# Crystals of space group P-6m2 that contain gallium: elastic constant C13 and bulk modulus

The table lists the elastic constant C13 and bulk modulus of 9 crystals of space group P-6m2 that contain gallium. All values were calculated with SevenNet-0 in SevenNet.

```
crystal,C13 (GPa),bulk modulus (GPa)
AlGaIn2Se6,39.9,54
Na2GaBC2,43.4,83
LaZnGa,48.1,53
AlGaIn2S6,52.1,72
Gd2GaAu2As,68.2,91
Gd2GaAu2P,76.2,100
GaFe6Bi,88.7,108
Hf4AlGaC2,100.1,128
AlGaIn2O6,126.9,173
```

The highest bulk modulus in the table belongs to AlGaIn2O6 (173 GPa). The lowest bulk modulus belongs to LaZnGa (53 GPa). Elastic constant C13 and bulk modulus mostly rise together. A higher elastic constant C13 usually comes with a higher bulk modulus.

LaZnGa and AlGaIn2Se6 go against this trend. The elastic constant C13 of LaZnGa is higher (48.1 GPa against 39.9 GPa). Yet its bulk modulus is lower: 53 GPa against 54 GPa. Along AlGaIn2O6 173 GPa, AlGaIn2S6 72 GPa, AlGaIn2Se6 54 GPa, the bulk modulus goes down at each step. The series differs in one element, which moves down its group.